## Data for crystals with the half-Heusler structure: lattice parameter a and Fermi velocity

This table holds calculated lattice parameter a and Fermi velocity for 12 crystals with the half-Heusler structure. I ran the calculations in the unnamed plane-wave code at the LDA level. No calculation was needed for the mean atomic mass, since the formula fixes it.

| crystal | a (Å) | mean atomic mass (u) | mean Fermi velocity (×10⁵ m/s) |
|---|---|---|---|
| LiAuSb | 6.2630 | 108.6 | 8.481 |
| PtGeAs | 5.9988 | 114.2 | 7.839 |
| PdGeAs | 5.9785 | 84.7 | 7.278 |
| NiPdSi | 5.4794 | 64.4 | 7.200 |
| GaNiAs | 5.6100 | 67.8 | 7.139 |
| NiPtSi | 5.5055 | 94.0 | 7.072 |
| NiGeAs | 5.6882 | 68.7 | 6.226 |
| NiSiAs | 5.5804 | 53.9 | 5.837 |
| CuGeAs | 5.8631 | 70.4 | 5.279 |
| ScPdSn | 6.2608 | 90.0 | 3.286 |
| YPdSn | 6.4910 | 104.7 | 2.629 |
| CoNiSi | 5.2356 | 48.6 | 2.143 |

In this table the largest lattice parameter a belongs to YPdSn, with 6.4910 Å, and the smallest lattice parameter a to CoNiSi, with 5.2356 Å. Where the lattice parameter a is larger, the mean atomic mass tends to be higher too. The tendency does not hold for NiGeAs and NiPtSi. The lattice parameter a of NiGeAs is larger (5.6882 Å against 5.5055 Å), but its mean atomic mass (68.7 u) is lower than that of NiPtSi (94.0 u). YPdSn and PtGeAs also go against the tendency: YPdSn has the larger lattice parameter a (6.4910 Å against 5.9988 Å), yet its mean atomic mass is lower than that of PtGeAs (104.7 u against 114.2 u). The crystals PtGeAs and PdGeAs have nearly the same lattice parameter a (5.9988 Å and 5.9785 Å), but their mean atomic mass differs clearly: 114.2 u against 84.7 u. Separating out the 6 crystals that contain nickel gives a mean lattice parameter a of 5.5165 Å for them and 6.1425 Å for the rest. One element changes down its group in NiGeAs 5.6882 Å, PdGeAs 5.9785 Å, PtGeAs 5.9988 Å, and each time the lattice parameter a goes up.